The table lists bulk modulus and Debye temperature for 8 crystals that contain mercury. We compute every value with PBEsol, running CP2K 2026.2.

```
crystal        structure  bulk modulus (GPa)  elastic Debye temperature (K)
HgSe         zinc blende               49.80                          144.4
HgZnTe2              R3m               44.20                          166.4
Hg2As3I             C2/c               42.67                          169.9
Cd4HgTe5             R3m               42.32                          157.2
HgTe         zinc blende               42.15                          138.4
HgCdTe2              R3m               40.31                          144.2
LiHg           CsCl type               39.92                          185.6
LiCuHgPbTe4          I-4               34.67                          145.7
```

The bulk modulus runs from 34.67 GPa for LiCuHgPbTe4 up to 49.80 GPa for HgSe. In this table, Debye temperature and bulk modulus don't track each other in any clear way. The Debye temperature doesn't separate HgSe from LiCuHgPbTe4 (144.4 K against 145.7 K), but the bulk modulus does: 49.80 GPa against 34.67 GPa.